Using VASP 6.6.1 with LDA, density of states near the Fermi level and mean nearest-neighbour distance were calculated for 7 crystals that contain silicon. The table gives the results. Mean atomic mass follows from the chemical formula alone and is given for comparison.

| crystal | mean atomic mass (u) | DOS within 0.2 eV of the Fermi level (states/eV per atom) | mean nearest-neighbour distance (Å) |
|---|---|---|---|
| LaTiSi (I4_1md) | 71.62 | 1.499 | 2.7237 |
| ZrTiSi2 (Pmmn) | 48.82 | 0.393 | 2.5894 |
| CaAl2Si2 (P-3m1) | 30.04 | 0.147 | 2.5812 |
| HfTiSi3Ge (C2) | 63.87 | 0.339 | 2.5808 |
| IrSi (CsCl type) | 110.15 | 1.132 | 2.5739 |
| TiMoSi2 (P2_1/m) | 50.00 | 0.564 | 2.4922 |
| SiC (Pmma) | 20.05 | 0.215 | 1.7467 |

Between CaAl2Si2 (0.147 states/eV per atom) and LaTiSi (1.499 states/eV per atom) lies the whole spread of density of states near the Fermi level in this table. Crystals with a higher density of states near the Fermi level mostly have a higher mean atomic mass as well, though not in every case. LaTiSi and IrSi go against this: LaTiSi has the higher density of states near the Fermi level (1.499 states/eV per atom against 1.132 states/eV per atom), yet its mean atomic mass is lower, 71.62 u against 110.15 u.